### Films with (101) faces: surface energy, minimum direct gap and mean nearest-neighbour distance

The surface energy, minimum direct gap and mean nearest-neighbour distance shown here were calculated for 8 films with (101) faces with the unnamed plane-wave code at the PBEsol level.

\begin{tabular}{lrrrrr}
\hline
crystal & crystal structure & film & surface energy (J/m²) & minimum direct gap (eV) & mean nearest-neighbour distance (Å) \\
\hline
SiO2(101) & P4\_12\_12 & 8.2 Å & 1.0 & 5.3 & 1.6311 \\
ZrSiO4(101) & I4\_1/a & 12.9 Å & 1.6 & 3.6 & 1.7228 \\
GeO2(101) & P4\_12\_12 & 4.1 Å & 0.3 & 3.6 & 1.7722 \\
HfGeO4(101) & I4\_1/a & 8.8 Å & 1.7 & 3.4 & 1.8217 \\
TiO2(101) & P4\_2/mnm & 9.9 Å & 1.1 & 2.1 & 1.8362 \\
TeO2(101) & P4\_12\_12 & 8.1 Å & 0.4 & 2.3 & 1.9065 \\
Ba3Sc2O6(101) & I4/mmm & 12.1 Å & 0.7 & 2.5 & 2.1800 \\
Ba3Lu2O6(101) & I4/mmm & 4.2 Å & 0.7 & 2.7 & 2.2178 \\
\hline
\end{tabular}

SiO2(101) and TiO2(101) mark the two ends of the range in minimum direct gap, with 5.3 eV and 2.1 eV. In general, the mean nearest-neighbour distance decreases as the minimum direct gap increases, though not in every case. The trend does not always hold. Ba3Lu2O6(101) has a larger minimum direct gap than TiO2(101) (2.7 eV against 2.1 eV), yet its mean nearest-neighbour distance is larger: 2.2178 Å compared with 1.8362 Å.